Crystals that contain gallium: density, volume per atom, c-axis product of resistivity and mean free path and c-axis Drude plasma energy

Using the unnamed code with r2SCAN, we computed the density, volume per atom, c-axis product of resistivity and mean free path and c-axis Drude plasma energy of 8 crystals that contain gallium. The table summarizes the results.

```
crystal   structure  density (g/cm³)  volume per atom (Å³)  c-axis product of resistivity and mean free path (×10⁻¹⁶ Ω m²)  c-axis Drude plasma energy (eV)
Zr2GaSb3      P-4m2             7.56                 22.61                                                           100.4                            1.738
Ta2GaC          R3m            13.03                 14.13                                                            43.4                            2.563
SrGa2        P6/mmm             4.89                 25.69                                                            38.9                            2.714
LaGa2        P6/mmm             6.44                 23.92                                                            24.6                            3.304
CaAl2Ga2      P-3m1             3.47                 22.35                                                            27.6                            3.655
MgGa3Pt        I4mm             8.06                 17.66                                                            21.1                            4.524
Zr2Ga        I4/mcm             6.86                 20.34                                                             9.0                            5.012
GaCu           P3m1             7.92                 13.98                                                             9.0                            8.107
```

The highest density in the table belongs to Ta2GaC (13.03 g/cm³), the lowest to CaAl2Ga2 (3.47 g/cm³). As the density rises, the volume per atom mostly drops, though not in every case. LaGa2 runs against this trend: its density is higher than that of CaAl2Ga2 (6.44 g/cm³ against 3.47 g/cm³), yet its volume per atom, at 23.92 Å³, is larger than the 22.35 Å³ of CaAl2Ga2. Heavier atoms explain why LaGa2 is denser than CaAl2Ga2 despite its larger volume per atom. The mean atomic mass is 93 u for LaGa2 and 47 u for CaAl2Ga2.